Point defects in crystals that contain tin and their gap between filled and empty levels and maximum atomic spin moment

The table below lists the gap between filled and empty levels and maximum atomic spin moment of 11 point defects in crystals that contain tin. All values were calculated with PBEsol in VASP. The geometries used here come from an earlier relaxation with PBE.

\begin{tabular}{lrrrr}
\hline
crystal & crystal structure & defect & gap between filled and empty levels (eV) & max. spin moment of an atom (μB) \\
\hline
LiInSnO4 & Pmc2\_1 & In vacancy, cell of 27 atoms & 0.00 & 0.513 \\
Sn3N4 & P6\_3/m & C-doped, cell of 28 atoms & 0.02 & 0.367 \\
Mg2GeSnO6 & R3 & Mg vacancy (site 2 of 2), cell of 39 atoms & 0.13 & 0.271 \\
Cu2ZnSnS4 & I-42m & Zn-on-Sn antisite, cell of 32 atoms & 0.00 & 0.000 \\
SnSiO4 & C222\_1 & N-doped, cell of 24 atoms & 0.92 & 0.565 \\
Cs2SnCl6 & Fm-3m & Cl vacancy, cell of 35 atoms & 0.22 & 0.304 \\
Ba2ZrSnO6 & Fm-3m & N-doped, cell of 40 atoms & 0.00 & 0.473 \\
Rb2CaSnCl6 & R3 & Cl vacancy (site 1 of 2), cell of 29 atoms & 0.74 & 0.323 \\
SiSnC2 & P3m1 & 16.7\% Bi & 0.08 & 0.365 \\
PtSn2Se2S4 & – & Sb-doped, sheet, cell of 27 atoms & 0.00 & 0.130 \\
GeSnO4 & Cmmm & Ge vacancy, cell of 23 atoms & 0.00 & 0.473 \\
\hline
\end{tabular}

There is no discernible relation between the maximum atomic spin moment and the gap between filled and empty levels in these data.